The table below lists the maximum atomic spin moment and maximum gap near the Fermi level of 14 point defects in crystals that contain oxygen, all of which were calculated with vdW-DF-C09 in SIESTA. Before these calculations, the structures of the crystals had been relaxed with a different method, r2SCAN.

| crystal | crystal structure | defect | max. spin moment of an atom (μB) | max. gap near the Fermi level (eV) |
|---|---|---|---|---|
| Mg3Zn2CdO6 | P31m | Cu-doped, cell of 36 atoms | 0.57 | 0.577 |
| Zr3TiO8 | P-43m | Bi-doped, cell of 48 atoms | 0.19 | 1.497 |
| SrWO4 | I4_1/a | P-doped, cell of 24 atoms | 0.63 | 1.729 |
| Zr2HfTiO8 | Cmmm | N-doped, cell of 24 atoms | 0.61 | 1.786 |
| LiNbO3 | R3c | Cr-doped, cell of 40 atoms | 0.90 | 1.798 |
| Sr2ZrTiO6 | I4/m | N-doped, cell of 30 atoms | 0.59 | 1.835 |
| MgZnO2 | R3m | Mg vacancy, cell of 27 atoms | 0.37 | 1.975 |
| ScZnInO4 | R3m | In vacancy, cell of 27 atoms | 0.57 | 2.035 |
| HfTi2GeO8 | P3 | 4.17% N | 0.73 | 2.569 |
| CaTiGeO5 | C2/c | Ga-doped, cell of 32 atoms | 0.26 | 2.690 |
| Y2O3 | P-3m1 | 5.56% N | 0.77 | 2.963 |
| K2MoO4 | C2/m | Ba-doped, cell of 28 atoms | 0.58 | 3.548 |
| LuYTa2O8 | P2 | Hf-doped, cell of 24 atoms | 0.22 | 3.895 |
| CaMgC2O6 | R-3 | Ga-doped, cell of 40 atoms | 0.20 | 4.607 |

- Comparing the maximum gap near the Fermi level with the maximum atomic spin moment, no clear relation between the two can be seen for these crystals.
- N-doped Zr2HfTiO8 and Cr-doped LiNbO3 have nearly the same maximum gap near the Fermi level (1.786 eV and 1.798 eV), but their maximum atomic spin moment differs clearly, being 0.61 μB for N-doped Zr2HfTiO8 and 0.90 μB for Cr-doped LiNbO3.
- The two ends of the range of maximum atomic spin moment are Cr-doped LiNbO3, with the largest maximum atomic spin moment of 0.90 μB, and Bi-doped Zr3TiO8, with the smallest maximum atomic spin moment of 0.19 μB.